Crystals of space group I-42d compared by band gaps

Here we compare band gaps for 9 crystals of space group I-42d. The values come from calculations with optB86b-vdW, run in VASP 6.6.1. The geometry was not relaxed here. That step used r2SCAN beforehand. The formula fixes the mean atomic mass. It is not an output of the calculations.

```
crystal  mean atomic mass (u)  band gap (eV)
NaInS2                   50.5            2.0
NaInO2                   42.5            1.5
LiInTe2                  94.2            1.4
NaInSe2                  73.9            1.4
AlCuSe2                  62.1            1.0
ZnSnP2                   61.5            0.8
CdSnAs2                  95.2            0.0
ZnSnAs2                  83.5            0.0
ZnSnSb2                 106.9            0.0
```

Mean atomic mass and band gap tend to move in opposite directions. Where the mean atomic mass is higher, the band gap is mostly smaller. One exception is LiInTe2 compared with ZnSnP2. The mean atomic mass of LiInTe2 is higher (94.2 u against 61.5 u). Its band gap, 1.4 eV, is still larger than the 0.8 eV of ZnSnP2. Compare LiInTe2 with CdSnAs2. Their mean atomic mass values, 94.2 u and 95.2 u, nearly match. Their band gap values, 1.4 eV and 0.0 eV, clearly do not. Group the crystals by whether they contain tin. There are 4 that do, with a mean band gap of 0.2 eV. The others have a mean of 1.5 eV.